Here we list 16 elemental crystals together with their volume per atom and density. The values are results of RPBE+D4 calculations that we run in GPAW 26.7.0.

\begin{tabular}{lrrr}
\hline
crystal & structure & volume per atom (Å³) & density (g/cm³) \\
\hline
Sn & diamond & 35.05 & 5.62 \\
Te & P3\_121 & 30.49 & 6.95 \\
Bi & bcc & 29.81 & 11.64 \\
Cl & Cmce & 27.44 & 2.15 \\
Mg & hcp & 23.25 & 1.74 \\
Ga & Pm-3m & 18.43 & 6.28 \\
Nb & bcc & 17.94 & 8.60 \\
Ti & bcc & 17.15 & 4.63 \\
W & bcc & 15.74 & 19.39 \\
Al & fcc & 15.64 & 2.87 \\
Mo & bcc & 15.34 & 10.39 \\
Zn & hcp & 14.23 & 7.63 \\
Si & P6/mmm & 14.15 & 3.30 \\
V & bcc & 13.38 & 6.32 \\
Fe & bcc & 11.27 & 8.23 \\
C & P6\_3/mmc & 5.59 & 3.57 \\
\hline
\end{tabular}

Of all crystals in the table, W has the highest density (19.39 g/cm³) and Mg the lowest (1.74 g/cm³). Across the table, volume per atom and density vary without a clear pattern between them. Mean atomic mass over volume per atom gives the density. In units of u and Å³, the factor 1.6605 turns this ratio into g/cm³. Al and Mo show that a similar volume per atom (15.64 Å³ and 15.34 Å³) can go with clearly different densities (2.87 g/cm³ and 10.39 g/cm³).